**Calculated values: Poisson's ratio and band gap of crystals of two elements**

This table covers 11 crystals of two elements. Their Poisson's ratio and band gap were obtained from calculations with PBE+D4 in CP2K.

```
crystal	Poisson's ratio	band gap (eV)
InAs (Immm)	0.322	0.0
InN (zinc blende)	0.324	0.0
CuSe (zinc blende)	0.443	0.0
GaSb (zinc blende)	0.291	0.0
ZnAu (CsCl type)	0.415	0.0
As2Se3 (C2/m)	0.201	0.5
CdSe (zinc blende)	0.374	0.6
AlSb (zinc blende)	0.264	1.2
Li2Te (antifluorite)	0.218	2.4
Li2Se (antifluorite)	0.194	2.9
MgCl2 (CdI2 type)	0.252	5.0
```

On the whole, the Poisson's ratio falls as the band gap rises, though the trend admits exceptions. One departure from the trend concerns CdSe and GaSb. The band gap is 0.6 eV for CdSe and 0.0 eV for GaSb, while the Poisson's ratio is 0.374 and 0.291 respectively, so the Poisson's ratio of CdSe is higher.